Each row holds one of 10 crystals of space group C2/m. The columns give the Young's modulus and bulk modulus, calculated with PET-OMat-S in UPET.

| crystal | Young's modulus (GPa) | bulk modulus (GPa) |
|---|---|---|
| Ta3NbC4 | 441.24 | 309.05 |
| NbAl6W | 214.68 | 133.32 |
| TiVCr4C4 | 140.35 | 203.51 |
| NiCuAg2Au4Sn4 | 50.04 | 75.09 |
| Al3NiPtRu | 185.06 | 179.14 |
| Co3Ru | 241.96 | 143.51 |
| Zn2CdC3N6 | 77.94 | 95.18 |
| CaZrNi4Ge4 | 118.35 | 121.30 |
| MnSnS2 | 74.28 | 63.36 |
| CaHfNi4Si4 | 164.51 | 140.60 |

As a rule, a higher Young's modulus comes with a higher bulk modulus. The trend is clear but not strict. Against the trend, the bulk modulus of NbAl6W is lower than that of TiVCr4C4, at 133.32 GPa against 203.51 GPa. This holds although the Young's modulus of NbAl6W is higher, at 214.68 GPa against 140.35 GPa.

Some crystals in this list exist only on paper. The calculations do not show whether they can be made.